### Calculated density of states near the Fermi level and formation energy of crystals that contain titanium

The calculations covered 7 crystals that contain titanium. They were done in the unnamed plane-wave code with r2SCAN. The table records the density of states near the Fermi level and formation energy for each.

\begin{tabular}{lrr}
\hline
crystal & DOS within 0.2 eV of the Fermi level (states/eV per atom) & formation energy (eV/atom) \\
\hline
ZrTiC2 (I4\_1/amd) & 0.13 & -0.968 \\
Ti7Ir (Pm-3) & 1.85 & -0.193 \\
TiMoC (R3m) & 0.68 & -0.484 \\
TiNbN2 (I4\_1/amd) & 0.45 & -1.537 \\
Ti2IrSi2 (P4/mbm) & 0.47 & -0.968 \\
TiGaO3 (cubic perovskite) & 0.29 & -2.039 \\
TiNiSi2 (P4/mmm) & 0.46 & -0.482 \\
\hline
\end{tabular}

- We saw a tendency in the table. Where the density of states near the Fermi level was higher, the formation energy was mostly higher too.
- The tendency failed for TiNbN2 and ZrTiC2. TiNbN2 had a higher density of states near the Fermi level (0.45 states/eV per atom against 0.13 states/eV per atom). But its formation energy of -1.537 eV/atom was lower than the -0.968 eV/atom of ZrTiC2.
- Ti7Ir had the highest formation energy in the table, -0.193 eV/atom. TiGaO3 had the lowest, -2.039 eV/atom.